**Calculated work function and mean nearest-neighbour distance for films with (10-10) faces that contain arsenic**

Calculated data: work function and mean nearest-neighbour distance of 6 films with (10-10) faces that contain arsenic. Method: PBE. Program: GPAW 26.7.0.

| crystal | crystal structure | film | work function (eV) | mean nearest-neighbour distance (Å) |
|---|---|---|---|---|
| B6As2PN3(10-10) | P31m | 4.5 Å | 5.274 | 1.618 |
| Mo4AsC3(10-10) | – | 10 Å, As at the surface | 4.889 | 2.189 |
| NiAs(10-10) | NiAs type | 12.7 Å | 4.864 | 2.410 |
| NbMnAs2(10-10) | P-3m1 | 9.3 Å | 4.736 | 2.505 |
| Hf3As2S3(10-10) | P-62m | 12.4 Å | 4.427 | 2.493 |
| WAs(10-10) | wurtzite | 10.5 Å | 4.365 | 2.536 |

There is a tendency here. Crystals with a larger mean nearest-neighbour distance usually have a smaller work function. NbMnAs2(10-10) goes against this: its mean nearest-neighbour distance is larger than that of Hf3As2S3(10-10) (2.505 Å against 2.493 Å), yet its work function is larger (4.736 eV against 4.427 eV). B6As2PN3(10-10) has the largest work function in the table, 5.274 eV. WAs(10-10) has the smallest work function, 4.365 eV.